# Calculated longitudinal speed of sound, transverse speed of sound and formation energy of crystals of space group Cmmm

Calculations with r2SCAN in the unnamed plane-wave code give the longitudinal speed of sound, transverse speed of sound and formation energy of the 8 crystals of space group Cmmm shown in the table. The mean atomic mass follows directly from the composition and is not a result of the calculations.

```
crystal,mean atomic mass (u),longitudinal speed of sound (km/s),transverse speed of sound (km/s),formation energy (eV/atom)
BaSrHf2O6,67.8,6.2,3.6,-3.6348
VSnO4,38.9,8.1,4.4,-2.2120
TaNbMo2,116.4,5.3,2.5,-0.0943
Mn3Cd2Re3Ge4,103.2,4.8,2.6,0.1576
HfSnO4,60.2,6.6,3.6,-2.8099
NbW,138.4,5.0,2.3,-0.0401
W2MoO9,50.6,7.8,4.6,-2.1632
Ta3VC4,80.2,7.1,4.3,-0.6783
```

VSnO4 has the highest longitudinal speed of sound in the table, at 8.1 km/s, and Mn3Cd2Re3Ge4 the lowest, at 4.8 km/s. Transverse speed of sound and longitudinal speed of sound tend to rise together, a higher transverse speed of sound mostly going with a higher longitudinal speed of sound. Mn3Cd2Re3Ge4 departs from this: its transverse speed of sound is higher than that of TaNbMo2 (2.6 km/s against 2.5 km/s), yet its longitudinal speed of sound is lower (4.8 km/s against 5.3 km/s). Averaged over the 4 crystals that contain oxygen, the longitudinal speed of sound is 7.2 km/s, compared with 5.5 km/s for the rest.